## Point defects in crystals that contain rubidium: substitution energy, change in volume per atom and gap between filled and empty levels

Here we collect calculated substitution energy, change in volume per atom and gap between filled and empty levels for 10 point defects in crystals that contain rubidium. The calculations used PBEsol and were run in the unnamed plane-wave code.

| crystal | crystal structure | defect | substitution energy (eV) | change in volume (%) | gap between filled and empty levels (eV) |
|---|---|---|---|---|---|
| RbKAl2F8 | Cmmm | Si-doped, cell of 24 atoms | 5.47 | 3.8 | 0.00 |
| Cs3RbF4 | Pm-3m | Ba-doped, cell of 32 atoms | 0.22 | 3.5 | 0.00 |
| Rb3Cr2Cl9 | P6_3/mmc | Re-doped, cell of 28 atoms | 3.01 | 0.3 | 0.29 |
| Cs5RbCl6 | P-3m1 | S-doped, cell of 36 atoms | 3.53 | 0.3 | 0.00 |
| Cs3RbI2Br2 | R-3m | Te-doped, cell of 32 atoms | 2.85 | 0.0 | 0.00 |
| RbBF4 | Cmcm | Zn-doped, cell of 36 atoms | 6.34 | −0.2 | 0.62 |
| Cs3Rb3IBr2Cl3 | Cmm2 | S-doped, cell of 36 atoms | 3.08 | −0.7 | 0.00 |
| RbKAs2F12 | P-1 | Si-doped, cell of 32 atoms | −2.19 | −0.7 | 0.10 |
| CsRbIn2Te4 | C2 | Se-doped, cell of 32 atoms | −0.38 | −0.8 | 1.53 |
| RbLaS2 | R-3m | Lu-doped, cell of 28 atoms | 0.39 | −2.1 | 2.44 |

Crystals with a larger gap between filled and empty levels mostly have a smaller change in volume per atom, though this is a tendency and not a strict rule. The trend does not hold for Re-doped Rb3Cr2Cl9 and S-doped Cs3Rb3IBr2Cl3. The gap between filled and empty levels is 0.29 eV for Re-doped Rb3Cr2Cl9 and 0.00 eV for S-doped Cs3Rb3IBr2Cl3, while the change in volume per atom is 0.3 % and −0.7 % respectively, so the change in volume per atom of Re-doped Rb3Cr2Cl9 is larger. Each defect is neutral, and its energy is taken relative to the pure elements with which atoms are exchanged.